## Calculated density and band gap of crystals with the rock-salt structure that contain oxygen

For 7 crystals with the rock-salt structure that contain oxygen, we calculated the density and band gap using SCAN as implemented in VASP, and the results are collected here.

| crystal | density (g/cm³) | band gap (eV) |
|---|---|---|
| CaO | 3.37 | 4.20 |
| MgO | 3.65 | 5.75 |
| SrO | 5.01 | 3.73 |
| ZnO | 6.96 | 1.47 |
| LaO | 7.61 | 0.00 |
| CdO | 8.13 | 0.00 |
| PbO | 10.49 | 0.00 |

- The band gap drops steadily as one element is replaced by the next heavier one in its group (MgO 5.75 eV, CaO 4.20 eV, SrO 3.73 eV).
- The band gap and the density broadly move in opposite directions: where the band gap is larger, the density is mostly lower.
- Compare MgO and CaO: the band gap is larger for MgO (5.75 eV against 4.20 eV), while the density of MgO is higher (3.65 g/cm³ against 3.37 g/cm³).